**Band gaps for a set of crystals of space group P2/m**

The band gaps in the following table are calculated values. They were obtained with optB86b-vdW in VASP for 8 crystals of space group P2/m. Before these calculations, the structures had been relaxed with another method, r2SCAN+D3(BJ). Unlike the other columns, the mean atomic mass comes straight from the formula and not from the calculations.

```
crystal   band gap (eV)  mean atomic mass (u)
Ga4Se3S3          0.000                  61.2
TaPtS4            0.000                  84.0
TaSnS4            0.000                  71.3
Sb4Se3S3          0.162                  82.0
ZrTaS4            0.000                  66.7
HfPtS4            0.761                  83.6
In4Se3S3          0.146                  79.2
Al4Se3S3          0.673                  44.1
```

Moving one element down its group does not shift the band gap in a single direction, as the series Al4Se3S3 0.673 eV, Ga4Se3S3 0.000 eV, In4Se3S3 0.146 eV shows. If you sort the crystals by mean atomic mass, the band gap column shows no clear pattern. The mean atomic mass is practically the same for TaPtS4 (84.0 u) and for HfPtS4 (83.6 u). Even so, the band gap of TaPtS4 is 0.000 eV and that of HfPtS4 is 0.761 eV.